This entry covers 8 point defects in crystals that contain germanium. Their maximum shift of a host atom and outward shift of the neighbours were calculated with GFN1-xTB, using tblite.

| crystal | crystal structure | defect | max. shift of a host atom (Å) | mean outward shift of neighbours (Å) |
|---|---|---|---|---|
| Ge7Sn | Pmm2 | Sn-on-Ge antisite (site 1 of 7), cell of 32 atoms | 0.15 | 0.13 |
| Si4Ge3Sn | P3m1 | Ge-on-Si antisite (next to 4 Ge), cell of 32 atoms | 0.04 | 0.03 |
| SiGe | Imm2 | Si-on-Ge antisite (next to 3 Ge and 1 Si), −1% biaxial strain in the (001) plane, cell of 32 atoms | 0.04 | −0.04 |
| SiGe7 | P3m1 | Ge vacancy (site 1 of 7), cell of 31 atoms | 0.13 | −0.11 |
| Si4Ge5Sn | Imm2 | Si vacancy (site 2 of 2), cell of 29 atoms | 0.27 | −0.16 |
| Ge2Sn | P3m1 | Ge vacancy (next to 1 Ge and 3 Sn), cell of 23 atoms | 0.60 | −0.36 |
| Ge3Sn | P3m1 | Sn vacancy (site 2 of 2), cell of 31 atoms | 0.72 | −0.56 |
| SiGe6Sn5 | P31m | Sn vacancy (site 2 of 2), cell of 35 atoms | 2.57 | −0.79 |

Where the outward shift of the neighbours is larger, the maximum shift of a host atom is mostly smaller. Compare the Sn-on-Ge antisite in Ge7Sn with the Si-on-Ge antisite in SiGe. The outward shift of the neighbours of the Sn-on-Ge antisite in Ge7Sn is larger, at 0.13 Å versus −0.04 Å. Its maximum shift of a host atom, at 0.15 Å versus 0.04 Å, is larger all the same.